Below are density, formation energy and lattice parameter a of 13 crystals of space group P31m that contain nitrogen, calculated with r2SCAN using the unnamed code. Only the mean atomic mass is not calculated. It is fixed by the formula.

```
crystal        density (g/cm³)  formation energy (eV/atom)  mean atomic mass (u)  a (Å)
In6AsN5                   6.69                       −0.06                  69.5  6.349
In6PN5                    6.44                       −0.08                  65.8  6.314
GaIn5N6                   6.80                       −0.18                  60.7  6.038
Ga6As3PN2                 5.38                       −0.28                  58.5  6.400
In6As5N                   5.78                       −0.28                  89.8  7.229
Ga6As5N                   5.48                       −0.39                  67.2  6.675
Ga6As3P2N                 5.07                       −0.40                  59.9  6.589
Ga2InB3P3N3               4.69                       −0.42                  35.1  5.622
Sc3Al3In5BN12             5.18                       −0.86                  40.4  5.789
Sc3Al3GaB5N12             3.72                       −0.97                  21.2  5.168
Sc3AlIn2N6                4.73                       −1.25                  39.6  6.031
Al6PN5                    3.11                       −1.35                  21.9  5.600
Al5InN6                   4.15                       −1.36                  27.8  5.500
```

- Crystals with a larger lattice parameter a mostly have a higher mean atomic mass as well.
- Compare Ga6As3PN2 with In6PN5. Ga6As3PN2 has the larger lattice parameter a, 6.400 Å against 6.314 Å, and still its mean atomic mass of 58.5 u is lower than the 65.8 u of In6PN5.
- At the top of the range in lattice parameter a stands In6As5N with 7.229 Å. At the bottom stands Sc3Al3GaB5N12 with 5.168 Å.

Some of these crystals exist only on paper, and calculations like these cannot show which ones can be made.